The following table summarizes calculated shear modulus, lattice parameter a, elastic constant C13 and longitudinal speed of sound for 14 crystals of space group P3m1 that contain arsenic. The calculations employed PBE as implemented in VASP.

```
crystal    shear modulus (GPa)   a (Å)  C13 (GPa)  longitudinal speed of sound (km/s)
K2Sn2SbAs                13.51  4.3304         13                                3.18
Li3LaAsP                 41.54  4.2941         23                                5.26
In3AsP2                  28.60  4.2667         29                                4.38
AlIn2As3                 28.70  4.2658         28                                4.35
Al2SbAs                  32.16  4.2190         27                                5.05
GaIn2As2P                29.35  4.2164         29                                4.32
AlInAs2                  30.73  4.1987         28                                4.62
ScAlAs2                  14.87  4.1761         46                                4.72
AlGa2As3                 40.48  4.0617         29                                5.06
GaAlAs2                  39.26  4.0491         28                                5.18
Ga3AsP2                  47.41  3.9485         31                                5.51
Al3AsP2                  44.57  3.9451         39                                7.02
Al3AsN2                  47.18  3.3208         91                                6.95
B4AsPN2                 134.73  2.9539         62                                9.77
```

Crystals with a higher longitudinal speed of sound tend to have a higher shear modulus. One departure from the trend concerns ScAlAs2 and GaIn2As2P: the longitudinal speed of sound of ScAlAs2 is higher (4.72 km/s versus 4.32 km/s), yet its shear modulus (14.87 GPa) is lower than that of GaIn2As2P (29.35 GPa).